Computed defect formation energy and maximum shift of a host atom for point defects in crystals that contain phosphorus

Here you'll find 11 point defects in crystals that contain phosphorus. For each, the defect formation energy and maximum shift of a host atom were calculated with PET-OMat-S+D3(BJ) in UPET 0.3.1.

```json
[
  {"crystal": "Al4Ga2As3P3", "crystal structure": "Pm", "defect": "Al vacancy (site 2 of 4), cell of 23 atoms", "defect formation energy (eV)": 3.96, "max. shift of a host atom (Å)": 0.37},
  {"crystal": "Al2InP3", "crystal structure": "P3m1", "defect": "In interstitial, cell of 25 atoms", "defect formation energy (eV)": 3.92, "max. shift of a host atom (Å)": 1.74},
  {"crystal": "AlInSbP", "crystal structure": "R3m", "defect": "In vacancy, cell of 27 atoms", "defect formation energy (eV)": 3.56, "max. shift of a host atom (Å)": 0.49},
  {"crystal": "Ga2In3As2P3", "crystal structure": "R3m", "defect": "Ga vacancy (next to 3 As and 1 P), cell of 29 atoms", "defect formation energy (eV)": 3.51, "max. shift of a host atom (Å)": 0.26},
  {"crystal": "AlGa3As3P", "crystal structure": "Pm", "defect": "Ga-on-P antisite, cell of 32 atoms", "defect formation energy (eV)": 2.49, "max. shift of a host atom (Å)": 0.10},
  {"crystal": "GaIn5P6", "crystal structure": "P3m1", "defect": "Ga-on-P antisite (site 1 of 6), cell of 36 atoms", "defect formation energy (eV)": 2.10, "max. shift of a host atom (Å)": 0.15},
  {"crystal": "Ga4Sb2AsP", "crystal structure": "Pm", "defect": "P interstitial, cell of 33 atoms", "defect formation energy (eV)": 1.81, "max. shift of a host atom (Å)": 1.47},
  {"crystal": "AlIn3Sb2P2", "crystal structure": "R3m", "defect": "In-on-P antisite (next to 3 Al and 1 In), cell of 32 atoms", "defect formation energy (eV)": 1.75, "max. shift of a host atom (Å)": 0.26},
  {"crystal": "Al4SbAs2P", "crystal structure": "Pmm2", "defect": "Sb-on-P antisite, cell of 32 atoms", "defect formation energy (eV)": 1.24, "max. shift of a host atom (Å)": 0.21},
  {"crystal": "Al3As2P", "crystal structure": "P3m1", "defect": "Li interstitial, cell of 25 atoms", "defect formation energy (eV)": -0.27, "max. shift of a host atom (Å)": 0.06},
  {"crystal": "Al2Ga2Sb3P", "crystal structure": "Amm2", "defect": "Li interstitial, cell of 33 atoms", "defect formation energy (eV)": -0.58, "max. shift of a host atom (Å)": 0.09}
]
```

In most cases, the crystals with a higher defect formation energy also show a larger maximum shift of a host atom. Not every pair fits. The defect formation energy of the Ga vacancy in Ga2In3As2P3 is higher than that of the P interstitial in Ga4Sb2AsP (3.51 eV against 1.81 eV), and still the maximum shift of a host atom of the Ga vacancy in Ga2In3As2P3 is smaller (0.26 Å against 1.47 Å). The same happens with the Ga-on-P antisite in AlGa3As3P and the In-on-P antisite in AlIn3Sb2P2: the Ga-on-P antisite in AlGa3As3P has the higher defect formation energy, 2.49 eV versus 1.75 eV, while its maximum shift of a host atom is smaller, 0.10 Å versus 0.26 Å. The Al vacancy in Al4Ga2As3P3 and the In interstitial in Al2InP3 nearly match in defect formation energy (3.96 eV and 3.92 eV), while their values of maximum shift of a host atom, 0.37 Å and 1.74 Å, are clearly apart.

All defects here are neutral. Their energies refer to atoms exchanged with the pure elements.